Crystals that contain molybdenum, with calculated longitudinal speed of sound, Poisson's ratio and volume per atom

This entry recorded the longitudinal speed of sound, Poisson's ratio and volume per atom of 10 crystals that contain molybdenum. All values were calculated at the MACE-MPA-0 level with MACE.

```
crystal              longitudinal speed of sound (km/s)  Poisson's ratio  volume per atom (Å³)
ZrTi2MoGe4 (C2/m)                                  5.11             0.33                 17.66
TiAl4Mo (P2/c)                                     7.12             0.32                 15.39
Nb2Mo2Si5Ge3 (Amm2)                                7.20             0.21                 14.66
CrMo3 (Fm-3m)                                      6.82             0.34                 14.68
MoSb (CsCl type)                                   5.30             0.29                 18.10
RuMo3 (Fm-3m)                                      5.58             0.42                 15.19
CrMoN (P4/nmm)                                     6.87             0.35                 10.84
Ta2WMoSi8 (C222)                                   7.32             0.24                 13.87
CrMoC2 (P4/mmm)                                    7.95             0.34                  9.43
Re3MoO12 (Im-3m)                                   7.47             0.28                 13.80
```

No crystal in the table exceeded MoSb in volume per atom, which came to 18.10 Å³, and none fell below CrMoC2, at 9.43 Å³. The crystals with the higher longitudinal speed of sound generally had the smaller volume per atom. Compared with CrMo3, TiAl4Mo had a higher longitudinal speed of sound, 7.12 km/s against 6.82 km/s, but a larger volume per atom, 15.39 Å³ against 14.68 Å³, contrary to the tendency. Another exception was found for Nb2Mo2Si5Ge3 and CrMoN. Although Nb2Mo2Si5Ge3 had the higher longitudinal speed of sound, at 7.20 km/s compared with 6.87 km/s for CrMoN, its volume per atom (14.66 Å³) was larger than that of CrMoN (10.84 Å³).